### Crystals of space group P-42m: computed lattice parameter a, formation energy and elastic constant C12

The table below covers 15 crystals of space group P-42m. Its columns give the lattice parameter a, formation energy and elastic constant C12. None of these values was measured. They come from PBE calculations in VASP.

```
crystal,a (Å),formation energy (eV/atom),C12 (GPa)
Li2HgI4,6.535,-0.9425,6.80
Al2GaInSb4,6.330,-0.1442,32.94
AlGaIn2As4,5.948,-0.3094,39.16
Ga4SbAs2P,5.816,-0.2808,40.08
Al4SbAsP2,5.738,-0.4241,50.17
AlGaIn2P4,5.715,-0.3589,51.25
Si6GeSn,5.643,0.0832,49.11
MgZn6CdS8,5.538,-0.8480,54.15
Zn6BeCdS8,5.429,-0.7968,55.26
Zr2HfSnO8,5.157,-2.9712,150.25
Y2GaInN4,5.086,-0.7277,107.19
B4Sb2AsP,4.968,0.1792,63.00
Sc2GaInN4,4.871,-0.8492,125.80
AlGaIn2N4,4.735,-0.3567,118.63
ScAl2InN4,4.629,-1.0002,129.73
```

Of all crystals here, Zr2HfSnO8 has the highest elastic constant C12: 150.25 GPa. Li2HgI4 has the lowest elastic constant C12: 6.80 GPa. Crystals with a larger lattice parameter a tend to have a lower elastic constant C12. Zr2HfSnO8 and AlGaIn2N4 break the pattern. Zr2HfSnO8 has the larger lattice parameter a, at 5.157 Å against 4.735 Å. Its elastic constant C12, 150.25 GPa, is higher than the 118.63 GPa of AlGaIn2N4. Here is a group series: AlGaIn2N4 118.63 GPa, AlGaIn2P4 51.25 GPa, AlGaIn2As4 39.16 GPa. Only one element is swapped, each time for the next one down. The elastic constant C12 decreases at each step. The 4 crystals that contain nitrogen have a mean elastic constant C12 of 120.34 GPa. For the others the mean is 53.83 GPa.